Point defects in crystals that contain zinc: maximum gap near the Fermi level and distance to the site's neighbours

We report calculated maximum gap near the Fermi level and distance to the site's neighbours for 13 point defects in crystals that contain zinc. Calculations used r2SCAN in VASP.

```
crystal      crystal structure                      defect  max. gap near the Fermi level (eV)  mean distance to neighbours (Å)
ZnAlAsSe                   R3m   P-doped, cell of 28 atoms                               2.117                            2.314
ZnGa2S4                    I-4  Si-doped, cell of 35 atoms                               2.804                            2.248
Mg2ZnO3                   P3m1                    8.33% Al                               2.154                            1.805
ZnSnO3                     R3c  Ga-doped, cell of 40 atoms                               2.077                            2.024
ZnCdTe2                    R3m                    14.3% Al                               1.302                            2.652
Zn3Cd2O5                 I-4m2                    16.7% In                               0.266                            2.091
Zn5HgSe6                    Pm                    16.7% Cl                               0.382                            2.865
Mg2ZnCdS2O2                 Pm                     12.5% N                               0.916                            2.050
Mg2Zn3O5                  Imm2  Mn-doped, cell of 30 atoms                               0.997                            2.039
MgZnO2                    P3m1  Sn-doped, cell of 36 atoms                               1.477                            2.240
ZnCd3O4                  P-43m  Al-doped, cell of 32 atoms                               0.266                            1.790
MgZn4O5                     Cm                       20% N                               1.203                            1.962
MgZnTe2                  P-4m2  Cl-doped, cell of 32 atoms                               1.964                            2.827
```

The largest distance to the site's neighbours is found for Zn5HgSe6 with 16.7% Cl, the smallest distance to the site's neighbours for Al-doped ZnCd3O4. The data give no consistent trend linking maximum gap near the Fermi level to distance to the site's neighbours.